**Single layers: energy above the bulk, ionisation energy and maximum atomic spin moment**

Table below has 9 single layers. Columns: energy above the bulk, ionisation energy and maximum atomic spin moment. All values calculated with PBE+D3(BJ) in VASP 6.6.1.

| crystal | energy above the bulk (J/m²) | ionisation energy (eV) | max. spin moment of an atom (μB) |
|---|---|---|---|
| MnC2O6 | 0.095 | 8.4 | 2.9 |
| Mn2CrO6 | 0.256 | 7.3 | 2.8 |
| NiBr2 | 0.253 | 5.9 | 1.4 |
| V2WMoO10 | 0.613 | 5.8 | 0.9 |
| CrMoGe2Te6 | 0.483 | 4.9 | 3.1 |
| Cr2SiGeTe6 | 0.434 | 4.8 | 3.0 |
| CrBr2 | 0.248 | 4.8 | 3.7 |
| MnBiSbTe4 | 0.456 | 4.5 | 4.1 |
| CrI2 | 0.281 | 4.4 | 3.7 |

Largest value of ionisation energy is for MnC2O6 (8.4 eV). Smallest is for CrI2 (4.4 eV). Most crystals here follow one pattern. The higher the ionisation energy, the smaller the maximum atomic spin moment. A few break it. One case that does not fit: MnC2O6 against V2WMoO10. The ionisation energy of MnC2O6 is higher (8.4 eV against 5.8 eV). Its maximum atomic spin moment is larger (2.9 μB against 0.9 μB). The 3 crystals that contain oxygen average 7.2 eV in ionisation energy. The others average 4.9 eV.